Let me start with what is in the table: 8 point defects in crystals that contain zirconium and their distance to the site's neighbours and density of states near the Fermi level, each value from a VASP 6.6.1 calculation with PBEsol.

| crystal | crystal structure | defect | mean distance to neighbours (Å) | DOS within 0.4 eV of the Fermi level (states/eV per atom) |
|---|---|---|---|---|
| Zr3HfN4 | Pm-3m | Ta-doped, cell of 32 atoms | 2.2762 | 0.30 |
| Zr2Ir | I4/mcm | Hf-doped, cell of 24 atoms | 3.2278 | 1.11 |
| Zr6CN5 | C2/m | 6.67% As | 2.4914 | 0.31 |
| Zr2TiNiSi4 | Pm | 12.5% Ga | 2.6471 | 0.54 |
| ZrV2 | I4_1/amd | 12.5% Ta, +2.4% biaxial strain in the (001) plane | 3.0038 | 1.70 |
| Zr3Ti5Si8 | Pm | 10% Ag | 2.7178 | 0.44 |
| Zr3O | R-3c | H-doped, cell of 32 atoms | 2.2795 | 0.65 |
| ScZr2CN2 | P3m1 | 12.5% Nb | 2.2529 | 0.23 |

If we look down the density of states near the Fermi level column, ZrV2 with 12.5% Ta has the highest density of states near the Fermi level, 1.70 states/eV per atom, while ScZr2CN2 with 12.5% Nb has the lowest density of states near the Fermi level, 0.23 states/eV per atom. Broadly, crystals with a larger distance to the site's neighbours also have a higher density of states near the Fermi level, though not every pair follows this. Not every pair fits. With 2.7178 Å, Zr3Ti5Si8 with 10% Ag has a larger distance to the site's neighbours than H-doped Zr3O (2.2795 Å), and still its density of states near the Fermi level of 0.44 states/eV per atom is lower than that of H-doped Zr3O, 0.65 states/eV per atom. Split the table into the 3 crystals that contain nitrogen and the others, and the mean density of states near the Fermi level is 0.28 states/eV per atom for the first group and 0.89 states/eV per atom for the second.